### Densities of states near the Fermi level of crystals of space group Imm2

The table lists the densities of states near the Fermi level of 11 crystals of space group Imm2, calculated with r2SCAN+rVV10 in VASP 6.6.1. Structural relaxation was done separately, with PBEsol. The column of mean atomic mass is derived from the formula alone.

| crystal | mean atomic mass (u) | DOS within 0.2 eV of the Fermi level (states/eV per atom) |
|---|---|---|
| Si3GeSn2 | 65.72 | 0.04 |
| TaNbN2 | 75.47 | 0.04 |
| GeSn | 95.67 | 0.07 |
| Si3GeC2 | 30.15 | 0.12 |
| GePb3C2 | 119.71 | 0.15 |
| Cd2SnTeSe2 | 104.85 | 0.18 |
| In3SbN2 | 82.37 | 0.18 |
| Cu4Au3 | 120.73 | 0.25 |
| La2AuIrSi2 | 120.53 | 0.60 |
| IrRu3 | 123.86 | 0.76 |
| Ni2PdPt2 | 122.79 | 1.03 |

Crystals with a higher mean atomic mass mostly have a higher density of states near the Fermi level as well. An exception: the mean atomic mass of TaNbN2 is higher than that of Si3GeC2 (75.47 u against 30.15 u), but its density of states near the Fermi level is lower (0.04 states/eV per atom against 0.12 states/eV per atom). Similar mean atomic mass, different density of states near the Fermi level: GePb3C2 has 119.71 u and 0.15 states/eV per atom, La2AuIrSi2 has 120.53 u and 0.60 states/eV per atom.